## Table of minimum direct gap and formation energy for crystals of space group R32 that contain oxygen

Listed are 7 crystals of space group R32 that contain oxygen and their minimum direct gap and formation energy. The calculations used PBEsol and were carried out in Quantum ESPRESSO.

```
crystal    minimum direct gap (eV)  formation energy (eV/atom)
LaScAl2O6                     3.86                     -3.2973
YAlO3                         4.27                     -3.1945
CaHfAl2O6                     3.99                     -3.1719
KLiTa2O6                      2.59                     -2.7092
Y2TiGeO6                      0.81                     -2.6889
KTa2AgO6                      2.13                     -2.3811
ScBiO3                        2.27                     -2.3394
```

- The minimum direct gap ranges from 0.81 eV for Y2TiGeO6 to 4.27 eV for YAlO3.
- Crystals with a higher formation energy tend to have a smaller minimum direct gap.
- ScBiO3 and Y2TiGeO6 go against this. Although ScBiO3 has the higher formation energy of the two (-2.3394 eV/atom and -2.6889 eV/atom), its minimum direct gap of 2.27 eV is larger than the 0.81 eV of Y2TiGeO6.